### Computed surface energy, electron affinity, ionisation energy and minimum direct gap for films with (101) faces

The following table contains the surface energy, electron affinity, ionisation energy and minimum direct gap of 8 films with (101) faces. These values were obtained by calculation with r2SCAN, run in GPAW 26.7.0.

| crystal | crystal structure | film | surface energy (J/m²) | electron affinity (eV) | ionisation energy (eV) | minimum direct gap (eV) |
|---|---|---|---|---|---|---|
| Cu2HgI4(101) | I-42m | 5.4 Å | 0.111 | 3.90 | 5.467 | 1.565 |
| NaReO4(101) | I4_1/a | 9.8 Å | 0.230 | 3.34 | 7.437 | 4.093 |
| RbInTe2(101) | I4/mcm | 11.3 Å | 0.318 | 3.21 | 4.902 | 1.793 |
| TlSe(101) | I4/mcm | 10.8 Å | 0.364 | 4.15 | 5.034 | 1.193 |
| TlS(101) | I4/mcm | 7.7 Å | 0.401 | 3.66 | 5.185 | 1.664 |
| ZnGa2S4(101) | I-42m | 4.7 Å | 0.636 | 4.04 | 6.604 | 2.568 |
| MgF2(101) | rutile | 5.2 Å | 0.845 | 1.83 | 8.879 | 7.053 |
| GeO2(101) | rutile | 7.3 Å | 1.857 | 5.05 | 7.622 | 2.570 |

Of the crystals in the table, MgF2(101) had the largest minimum direct gap, at 7.053 eV, and TlSe(101) the smallest, at 1.193 eV. On the whole, where the minimum direct gap was larger, the ionisation energy was higher too. Compared with Cu2HgI4(101), RbInTe2(101) had a larger minimum direct gap, 1.793 eV against 1.565 eV, and yet a lower ionisation energy, 4.902 eV against 5.467 eV, contrary to the tendency.